**Crystals of four elements: shear modulus, volume per atom and transverse speed of sound**

Calculated shear modulus, volume per atom and transverse speed of sound of 17 crystals of four elements. Method SevenNet-0, program SevenNet 0.13.0. Unlike the other columns, mean atomic mass follows directly from the formula.

| crystal | structure | shear modulus (GPa) | volume per atom (Å³) | mean atomic mass (u) | transverse speed of sound (km/s) |
|---|---|---|---|---|---|
| Al3InBP5 | Cm | 33.31 | 19.6 | 36.1 | 3.3 |
| ZnSnSbAs | I2_12_12_1 | 12.83 | 29.2 | 95.2 | 1.5 |
| Ni3IrSi3Ge | Pm | 36.21 | 13.2 | 65.6 | 2.1 |
| TiNbWN3 | P3m1 | 62.53 | 10.4 | 61.1 | 2.5 |
| Li2TaSbO6 | R-3 | 89.78 | 10.8 | 41.3 | 3.8 |
| LaY2AlO6 | Cmc2_1 | 51.31 | 14.2 | 44.0 | 3.2 |
| KTiTlF6 | P3m1 | 8.07 | 16.7 | 45.0 | 1.3 |
| Sr2SiN2Cl2 | C2/m | 16.27 | 23.1 | 43.2 | 2.3 |
| KLiTa2O6 | Cmmm | 96.92 | 12.7 | 50.4 | 3.8 |
| GaInAsP | I2_12_12_1 | 25.19 | 24.8 | 72.6 | 2.3 |
| LaYSc2O6 | Pmn2_1 | 71.08 | 13.1 | 41.4 | 3.7 |
| Ba3Y2O5F2 | I4/mmm | 37.18 | 18.8 | 59.0 | 2.7 |
| ZrTi2RuO8 | Immm | 70.80 | 11.4 | 34.7 | 3.8 |
| CaNi4Si2Pb | P-6m2 | 28.39 | 16.4 | 67.3 | 2.0 |
| Y4BrCl3O4 | I4mm | 21.60 | 20.3 | 50.5 | 2.3 |
| Sr2TiBiO6 | P4/mmm | 68.90 | 14.5 | 52.8 | 3.4 |
| Ba3TiTa2O9 | P-3m1 | 79.52 | 13.9 | 64.4 | 3.2 |

Crystals with a higher transverse speed of sound mostly have a higher shear modulus. For Al3InBP5 the transverse speed of sound is higher than for TiNbWN3 (3.3 km/s, 2.5 km/s), but the shear modulus is lower (33.31 GPa, 62.53 GPa). Sr2SiN2Cl2 and CaNi4Si2Pb are a further exception: Sr2SiN2Cl2 has the higher transverse speed of sound (2.3 km/s against 2.0 km/s), yet its shear modulus is lower (16.27 GPa against 28.39 GPa). Crystals that contain oxygen (9 of them) average 3.3 km/s in transverse speed of sound, against 2.2 km/s for the others.